This table gives band gap and effective electron mass for 11 crystals of three elements. The values are not measured. They were calculated with LDA, using PySCF. Before these calculations, the structures had been relaxed with r2SCAN+D3(BJ), which is a different method. Only the mean atomic mass does not come from the calculations. It is computed from the formula.

| crystal | band gap (eV) | mean atomic mass (u) | electron mass (mₑ) |
|---|---|---|---|
| Sn3Se2S4 (P-1) | 0.875 | 71.4 | 0.35 |
| BiSb3S6 (Cm) | 0.831 | 76.7 | 0.25 |
| Sb2Te2Se (R3m) | 0.345 | 115.5 | 0.10 |
| ScInSe3 (P3m1) | 0.976 | 79.3 | 0.64 |
| HfSnCl8 (P-1) | 2.231 | 58.1 | 1.84 |
| W4Se5S3 (P3m1) | 0.677 | 102.2 | 0.36 |
| Pt4SeS7 (P3m1) | 0.357 | 90.3 | 0.26 |
| WMoSe4 (Pmma) | 0.832 | 99.3 | 0.62 |
| HfSnCl8 (P2) | 2.167 | 58.1 | 2.35 |
| Sb4Se3S3 (Pmc2_1) | 0.826 | 82.0 | 0.34 |
| WSeS (P-3m1) | 0.822 | 98.3 | 0.51 |

In general, the mean atomic mass is lower where the band gap is larger, although there are exceptions. Compare WMoSe4 and Pt4SeS7. WMoSe4 has the larger band gap, 0.832 eV against 0.357 eV. Its mean atomic mass, however, is higher: 99.3 u against 90.3 u. Of all crystals in the table, HfSnCl8 (P-1) has the largest band gap and Sb2Te2Se the smallest.